**Crystals that contain magnesium, with calculated band gap and effective hole mass**

The band gap and effective hole mass listed here for 14 crystals that contain magnesium are calculated values. We obtained them with GLLB-SC in GPAW. The atomic positions and cell shapes were taken from a prior relaxation with HSE06.

```
crystal,band gap (eV),hole mass (mₑ)
MgSe (zinc blende),4.986,0.63
MgCdS2 (P3m1),3.629,0.64
Mg2ZnCdTe4 (Cm),2.454,0.44
MgSe (wurtzite),4.992,0.69
MgPbP2 (I-42d),1.268,0.28
MgGeSbAs (I2_12_12_1),1.022,0.17
MgPb2SeS2 (P-3m1),1.026,0.29
MgGeSb2 (I-42d),0.904,0.13
MgCd2HgSe4 (I-42m),1.636,0.30
KMg4As2P (P4/mmm),2.626,0.72
Mg5TeSe4 (I4/m),3.390,0.44
MgSiO3 (R-3),10.022,2.54
MgZnPbSe3 (P3m1),2.413,0.73
MgGeAs2 (I-42d),1.630,0.22
```

As a rule, the effective hole mass is larger where the band gap is larger. This is a tendency, not a strict law. MgSe (zinc blende) and MgZnPbSe3 go against this tendency. MgSe (zinc blende) has the larger band gap of the two (4.986 eV against 2.413 eV), yet its effective hole mass (0.63 mₑ) is smaller than that of MgZnPbSe3 (0.73 mₑ). A further exception is MgCdS2. Its band gap is larger than that of KMg4As2P (3.629 eV against 2.626 eV), but its effective hole mass is smaller (0.64 mₑ against 0.72 mₑ). The largest effective hole mass here is that of MgSiO3, 2.54 mₑ, and the smallest is that of MgGeSb2, 0.13 mₑ.